# A table of defect formation energy and maximum gap near the Fermi level for point defects in crystals that contain tantalum

The defect formation energy and maximum gap near the Fermi level shown for these 8 point defects in crystals that contain tantalum are calculated values, obtained with PBE in Quantum ESPRESSO.

\begin{tabular}{lrrrr}
\hline
crystal & crystal structure & defect & defect formation energy (eV) & max. gap near the Fermi level (eV) \\
\hline
LiTaNbAgO6 & C2 & Li interstitial, cell of 31 atoms & -0.64 & 2.3 \\
YTaO4 & P2/c & H interstitial, cell of 25 atoms & 2.22 & 3.6 \\
TaNbO5 & P2\_1/m & Ta vacancy, cell of 27 atoms & 17.16 & 1.5 \\
Ba2Ta2O7 & Imma & Ba vacancy (4-fold site), cell of 43 atoms & 7.94 & 3.0 \\
TaCu3Se4 & P-43m & Cu-on-Ta antisite, cell of 32 atoms & 4.01 & 1.1 \\
TaNO & P2\_1/c & O interstitial, cell of 25 atoms & 1.92 & 1.6 \\
NaLiTa2O4 & P-3m1 & Na-on-Ta antisite, −0.8\% biaxial strain in the (0001) plane, cell of 32 atoms & 2.78 & 0.6 \\
Ta2O5 & Pbam & O vacancy (site 1 of 3), cell of 27 atoms & 5.93 & 2.6 \\
\hline
\end{tabular}

The Na-on-Ta antisite in NaLiTa2O4 has the smallest maximum gap near the Fermi level in the set, 0.6 eV, while that of the H interstitial in YTaO4 is the largest, at 3.6 eV. Knowing the defect formation energy of a crystal here says little about its maximum gap near the Fermi level.